# Computed formation energy, density and volume per atom, crystals that contain chlorine

Calculations with PET-OMat-S in UPET 0.3.1 gave the formation energy, density and volume per atom of the 8 crystals that contain chlorine in this table. The mean atomic mass needs no calculation of the crystal. The formula gives it.

| crystal | mean atomic mass (u) | formation energy (eV/atom) | density (g/cm³) | volume per atom (Å³) |
|---|---|---|---|---|
| Bi3Sb4Cl3 (C2/m) | 122.0 | −0.212 | 6.0 | 33.72 |
| CdCl2 (Pbcn) | 61.1 | −1.242 | 4.0 | 25.62 |
| Ti4HCl (P2/m) | 38.0 | −0.304 | 4.4 | 14.33 |
| KAgCl2 (P-3m1) | 54.5 | −1.291 | 3.4 | 26.65 |
| Na3Ag2Cl5 (C2/m) | 46.2 | −1.398 | 3.4 | 22.67 |
| Cu2SnP2Cl2 (Fmm2) | 54.1 | −0.278 | 4.0 | 22.56 |
| KNaCl2 (R-3m) | 33.2 | −2.011 | 2.0 | 27.55 |
| AlCuNCl (R3m) | 35.0 | −0.105 | 3.5 | 16.56 |

- As a tendency, the formation energy is higher where the density is higher.
- Compare Ti4HCl and AlCuNCl: Ti4HCl has the higher density (4.4 g/cm³, 3.5 g/cm³), but the lower formation energy (−0.304 eV/atom, −0.105 eV/atom).
- The highest density belongs to Bi3Sb4Cl3, at 6.0 g/cm³, and the lowest density to KNaCl2, at 2.0 g/cm³.